Computed surface energy and mean nearest-neighbour distance across films that contain cobalt

The table below lists the surface energy and mean nearest-neighbour distance of 21 films that contain cobalt, all calculated with EAM in LAMMPS.

```
crystal         crystal structure    film  surface energy (J/m²)  mean nearest-neighbour distance (Å)
FeCo(010)                    Amm2   6.0 Å                  1.771                               2.4300
Al2CoNi(100)               I4/mmm   6.1 Å                  2.378                               2.4337
Fe3Co(010)                   Cmmm   4.0 Å                  1.613                               2.4372
Fe2Co(010)                   Fmmm  10.1 Å                  1.662                               2.4411
AlCo(110)               CsCl type   3.9 Å                  3.046                               2.4448
CoCu(11-20)               WC type   4.9 Å                  1.970                               2.4627
TiFe3Co2(100)                Cmmm   6.0 Å                  1.760                               2.4674
FeCo2(001)                 I4/mmm  10.6 Å                  2.000                               2.4837
Co2Ni2Cu(001)                Immm  18.6 Å                  2.284                               2.4843
Fe3CoNiPd(010)               Amm2   3.7 Å                  1.740                               2.4892
CoNiCuMo(100)               I-4m2   7.2 Å                  1.793                               2.4895
Co2NiCu2(001)                Immm  12.4 Å                  2.279                               2.4902
FeCoPt(100)                  Imm2   3.9 Å                  2.744                               2.4937
CoNiPt(11-20)                P3m1   6.6 Å                  2.466                               2.4965
CoCu3Ag(010)                 Imm2   3.7 Å                  1.609                               2.5363
AlCoAg(11-20)                P3m1   5.6 Å                  1.298                               2.5449
CoPd(11-20)                  R-3m   8.0 Å                  1.898                               2.5497
Ti3Co2Mo(110)                Fmm2   8.6 Å                  1.774                               2.5523
FeCoPt2(110)                 Pmmm   8.8 Å                  2.459                               2.5593
Al7Co(010)                   C2/m   4.3 Å                  1.481                               2.6094
Ta5CoMo4(110)              P4/mmm   4.5 Å                  2.106                               2.6843
```

At the top of the range, the mean nearest-neighbour distance of Ta5CoMo4(110) is largest, at 2.6843 Å. At the bottom sits FeCo(010), with 2.4300 Å. There is no clear link between the surface energy and the mean nearest-neighbour distance in these results.